Comparing mean nearest-neighbour distance and formation energy across crystals that contain hafnium

For 16 crystals that contain hafnium, we worked out the mean nearest-neighbour distance and formation energy. The method was vdW-DF-cx, and the program was SIESTA. The table shows the values. The mean atomic mass is not a calculated result. It follows from the formula.

| crystal | mean nearest-neighbour distance (Å) | formation energy (eV/atom) | mean atomic mass (u) |
|---|---|---|---|
| Hf3Se2S4 (P3m1) | 2.5698 | -1.6820 | 91.29 |
| ZrHfTi2N2 (Pm) | 2.1340 | -1.5484 | 65.58 |
| HfWO5 (I4mm) | 1.8671 | -2.6986 | 63.19 |
| ZrHfTi2N2 (P2_1) | 2.1340 | -1.5490 | 65.58 |
| Hf2TiTe6 (P-3m1) | 2.8465 | -0.7985 | 130.05 |
| HfNb3N4 (C2/m) | 2.2358 | -1.4999 | 64.15 |
| HfPd4Te5Se5 (P3m1) | 2.6681 | -0.3686 | 109.14 |
| BaHfN2 (P4/nmm) | 2.2238 | -1.8114 | 85.96 |
| HfTa2Nb2N5 (R-3m) | 2.2016 | -1.5022 | 79.62 |
| HfTa3N4 (C2/m) | 2.2278 | -1.4531 | 97.17 |
| Hf3Al2W3C4 (P3m1) | 2.2829 | -0.5314 | 99.08 |
| ZrHfCl8 (P2) | 2.3790 | -2.1213 | 55.33 |
| BaSrHfTiO6 (F-43m) | 2.1559 | -3.6606 | 54.73 |
| HfMoN2 (C2/m) | 2.1862 | -1.4485 | 75.61 |
| Hf3NbSe8 (C2/m) | 2.6039 | -1.0882 | 105.01 |
| HfNiSi (half-Heusler) | 2.4905 | -0.8215 | 88.42 |

The highest formation energy belongs to HfPd4Te5Se5, with -0.3686 eV/atom. The lowest formation energy belongs to BaSrHfTiO6, with -3.6606 eV/atom. The formation energy and the mean atomic mass tend to rise together. A crystal with a higher formation energy usually has a higher mean atomic mass too. HfNb3N4 does not fit the trend when compared with BaHfN2. It has the higher formation energy of the two (-1.4999 eV/atom and -1.8114 eV/atom). However, its mean atomic mass is lower (64.15 u and 85.96 u). HfMoN2 and Hf3Se2S4 are also an exception. HfMoN2 has the higher formation energy (-1.4485 eV/atom against -1.6820 eV/atom), but its mean atomic mass is lower (75.61 u against 91.29 u).